## Results for crystals of the NiAs type that contain tellurium: Fermi velocity and density of states near the Fermi level

For 8 crystals of the NiAs type that contain tellurium, the table gives the Fermi velocity and density of states near the Fermi level as calculated with PBE in FLEUR MaX-R8.1. Before these calculations, the structures were relaxed with PBEsol. Only the mean atomic mass is taken directly from the formula.

```
crystal  mean Fermi velocity (×10⁵ m/s)  mean atomic mass (u)  DOS within 0.2 eV of the Fermi level (states/eV per atom)
CdTe                              4.895                120.00                                                        0.2
HgTe                              7.063                164.09                                                        0.4
PdTe                              6.021                117.01                                                        0.5
NiTe                              4.914                 93.15                                                        0.6
CrTe                              3.577                 89.80                                                        0.7
ScTe                              3.220                 86.28                                                        0.8
CoTe                              3.740                 93.27                                                        0.8
LuTe                              4.063                151.28                                                        0.8
```

The Fermi velocity and the density of states near the Fermi level tend to move in opposite directions across the table. A counterexample is PdTe, whose Fermi velocity of 6.021 ×10⁵ m/s is higher than the 4.895 ×10⁵ m/s of CdTe, while its density of states near the Fermi level, 0.5 states/eV per atom, is higher than the 0.2 states/eV per atom found for CdTe. CdTe and NiTe have nearly the same Fermi velocity, 4.895 ×10⁵ m/s and 4.914 ×10⁵ m/s, but clearly different values of density of states near the Fermi level, 0.2 states/eV per atom and 0.6 states/eV per atom.